**Calculated minimum direct gaps of crystals of three elements**

The minimum direct gaps given here for 8 crystals of three elements were calculated, with PBEsol+D3(BJ) as the method and SIESTA as the code. The geometries used here come from an earlier relaxation with r2SCAN. Unlike the other columns, the mean atomic mass is simply worked out from the formula.

```
crystal,structure,minimum direct gap (eV),mean atomic mass (u)
NaInTe2,I4/mcm,0.752,98.25
Cd4HgS5,R3m,0.638,81.05
Ba2Sb2O5,P2_1/c,1.667,66.46
Cs2SnCl6,Fm-3m,2.580,66.36
AlGa5N6,P31m,2.307,38.30
ZnSiO3,R3m,2.670,28.29
Si7GeC8,R3m,2.692,22.83
Si7GeC8,F-43m,1.331,22.83
```

As a rule, the mean atomic mass tends to be lower where the minimum direct gap is larger. Compare Cs2SnCl6 and Si7GeC8 (F-43m): Cs2SnCl6 has a larger minimum direct gap, 2.580 eV against 1.331 eV, and still its mean atomic mass of 66.36 u is higher than the 22.83 u of Si7GeC8 (F-43m).